Calculated maximum gap near the Fermi level and maximum atomic spin moment of point defects in crystals that contain germanium

Listed below are the maximum gap near the Fermi level and maximum atomic spin moment of 10 point defects in crystals that contain germanium. None of the values is taken from experiment: each was calculated with LDA, with SIESTA 5.4.2 used for the runs. All structures used here had been relaxed beforehand, with PBEsol.

```json
[
  {"crystal": "SiGeN2O", "crystal structure": "P2_1", "defect": "Si vacancy, cell of 29 atoms", "max. gap near the Fermi level (eV)": 3.1, "max. spin moment of an atom (μB)": 0.840},
  {"crystal": "HfGeO4", "crystal structure": "P6_3mc", "defect": "As-doped, cell of 36 atoms", "max. gap near the Fermi level (eV)": 2.3, "max. spin moment of an atom (μB)": 0.831},
  {"crystal": "Mg4Si2GeSnN8", "crystal structure": "P1", "defect": "Mg-on-Si antisite (site 2 of 2), cell of 32 atoms", "max. gap near the Fermi level (eV)": 2.9, "max. spin moment of an atom (μB)": 0.000},
  {"crystal": "Zr2SiGeO8", "crystal structure": "I-4", "defect": "Ta-doped, cell of 24 atoms", "max. gap near the Fermi level (eV)": 3.4, "max. spin moment of an atom (μB)": 0.663},
  {"crystal": "CrGeTe3", "crystal structure": "–", "defect": "Te-on-Cr antisite, sheet, cell of 30 atoms", "max. gap near the Fermi level (eV)": 0.4, "max. spin moment of an atom (μB)": 2.866},
  {"crystal": "Si2GeN4", "crystal structure": "P2_1/m", "defect": "C-doped, cell of 28 atoms", "max. gap near the Fermi level (eV)": 2.5, "max. spin moment of an atom (μB)": 0.508},
  {"crystal": "Si3Ge3N8", "crystal structure": "R3", "defect": "N interstitial, cell of 29 atoms", "max. gap near the Fermi level (eV)": 1.1, "max. spin moment of an atom (μB)": 0.362},
  {"crystal": "GeO2", "crystal structure": "P3_121", "defect": "B-doped, cell of 27 atoms", "max. gap near the Fermi level (eV)": 3.0, "max. spin moment of an atom (μB)": 0.234},
  {"crystal": "Si5GeN8", "crystal structure": "I-4", "defect": "N vacancy (next to 1 Ge and 2 Si), cell of 27 atoms", "max. gap near the Fermi level (eV)": 1.3, "max. spin moment of an atom (μB)": 0.269},
  {"crystal": "Si2GeO6", "crystal structure": "C2", "defect": "4.17% N", "max. gap near the Fermi level (eV)": 3.2, "max. spin moment of an atom (μB)": 0.825}
]
```

The maximum gap near the Fermi level ranges from 0.4 eV for the Te-on-Cr antisite in CrGeTe3 to 3.4 eV for Ta-doped Zr2SiGeO8. When the maximum atomic spin moment is compared with the maximum gap near the Fermi level, no consistent pattern is found for these crystals. A mean maximum gap near the Fermi level of 3.0 eV is obtained for the 5 crystals that contain oxygen, and one of 1.6 eV for the rest.